Table of minimum direct gaps for 16 crystals of three elements. The calculations were done in PySCF with WC. The crystal structures were relaxed beforehand with PBEsol. The mean atomic mass is not a calculated result. It follows directly from the formula.

```
crystal          structure  minimum direct gap (eV)  mean atomic mass (u)
GaInS2              Pmn2_1                    1.602                  62.2
Al3Sb2As              P3m1                    0.391                  66.6
GaAlN2                P3m1                    2.829                  31.2
CaTiO3    cubic perovskite                    2.332                  27.2
Ba2CdAs2            Cmc2_1                    0.410                 107.4
Al2SbAs              P-4m2                    0.591                  62.7
CaZrO3    cubic perovskite                    3.625                  35.9
HfTiO4              P4/nbm                    3.001                  48.4
NbInO4                Cmmm                    1.971                  45.3
TiSiO4                 I-4                    4.292                  23.3
ZrPdGe        half-Heusler                    1.201                  90.1
SrHfO3                 R3m                    4.214                  62.8
Cr2WSi6               C222                    0.439                  50.7
GaAl3As4                Pm                    1.080                  56.3
InAlSb2              P-4m2                    0.501                  96.3
KLiSe               P4/nmm                    2.554                  41.7
```

TiSiO4 comes out with the largest minimum direct gap, 4.292 eV. The smallest minimum direct gap belongs to Al3Sb2As, at 0.391 eV. Mean atomic mass and minimum direct gap tend to move in opposite directions here: where the mean atomic mass is higher, the minimum direct gap is mostly smaller. Compare SrHfO3 with NbInO4: mean atomic mass is 62.8 u and 45.3 u, minimum direct gap is 4.214 eV and 1.971 eV. So SrHfO3 has the higher mean atomic mass but the larger minimum direct gap. For Al2SbAs and SrHfO3 the mean atomic mass is close, 62.7 u against 62.8 u. The minimum direct gap is not: 0.591 eV against 4.214 eV.